Defect formation energy, outward shift of the neighbours and maximum shift of a host atom of point defects in crystals that contain indium

Calculations with SevenNet-l3i5 in SevenNet 0.13.0 supplied the defect formation energy, outward shift of the neighbours and maximum shift of a host atom shown for the 8 point defects in crystals that contain indium in this table.

| crystal | crystal structure | defect | defect formation energy (eV) | mean outward shift of neighbours (Å) | max. shift of a host atom (Å) |
|---|---|---|---|---|---|
| InAg3 | P-3m1 | In-on-Ag antisite (next to 12 Ag), cell of 36 atoms | -0.34 | 0.03 | 0.043 |
| AlGaIn2N4 | I-4 | Al-on-Ga antisite, cell of 32 atoms | -1.82 | -0.06 | 0.060 |
| ScAlIn2O4 | P-3m1 | In-on-Sc antisite, cell of 32 atoms | 5.32 | 0.07 | 0.066 |
| Al5InSb3As3 | P3m1 | Al-on-Sb antisite (site 1 of 3), cell of 36 atoms | 1.60 | -0.05 | 0.079 |
| ScGa2InO6 | R3 | Ga-on-Sc antisite, cell of 40 atoms | 4.18 | -0.07 | 0.100 |
| YSc4InN6 | Cmmm | N vacancy (site 1 of 4), cell of 23 atoms | 1.80 | 0.01 | 0.116 |
| Sc3InN4 | C2/m | Sc vacancy (site 1 of 4), cell of 31 atoms | 6.94 | 0.16 | 0.187 |
| Al2InN3 | Cmc2_1 | N vacancy (3-fold site), cell of 47 atoms | 4.74 | 0.10 | 0.454 |

The outward shift of the neighbours ranges from -0.07 Å for the Ga-on-Sc antisite in ScGa2InO6 to 0.16 Å for the Sc vacancy in Sc3InN4. There is a broad tendency for the defect formation energy to follow the outward shift of the neighbours, so that a larger outward shift of the neighbours mostly comes with a higher defect formation energy. Not every pair follows it, however. For the In-on-Ag antisite in InAg3 the outward shift of the neighbours is 0.03 Å and for the Ga-on-Sc antisite in ScGa2InO6 it is -0.07 Å, so the In-on-Ag antisite in InAg3 has the larger outward shift of the neighbours, but its defect formation energy of -0.34 eV is lower than the 4.18 eV found for the Ga-on-Sc antisite in ScGa2InO6. The defects are neutral, and their energies refer to atoms exchanged with the pure elements.